For 9 crystals of space group R3m that contain oxygen, I calculated the density, minimum direct gap and effective electron mass with PBE+D3(BJ), using VASP 6.6.1. The values are collected below.

```
crystal    density (g/cm³)  minimum direct gap (eV)  electron mass (mₑ)
LiNO3                2.029                     2.47                 2.6
RbLiBr2O8            2.328                     2.45                 1.0
LiPO3                1.864                     3.34                 0.7
RbKBr2O8             2.761                     2.82                 0.6
Y2TeSeO              5.936                     1.03                 0.5
LiAsO3               2.916                     1.11                 0.4
CaMg2HgO4            6.260                     1.44                 0.4
YAlO3                4.325                     2.17                 0.3
Bi2TeSeO             8.567                     1.16                 0.2
```

There is a general tendency for the density to be lower in crystals whose effective electron mass is larger, with some departures. This does not hold for Y2TeSeO and LiAsO3. Although the effective electron mass of Y2TeSeO is larger (0.5 mₑ compared with 0.4 mₑ), its density is higher (5.936 g/cm³ compared with 2.916 g/cm³). For LiNO3 2.029 g/cm³, LiPO3 1.864 g/cm³, LiAsO3 2.916 g/cm³, with one element exchanged down the periodic table, the density is not monotonic. As a caveat, the calculations do not demonstrate that all of these crystals can be produced. Some of them have so far been described only on paper.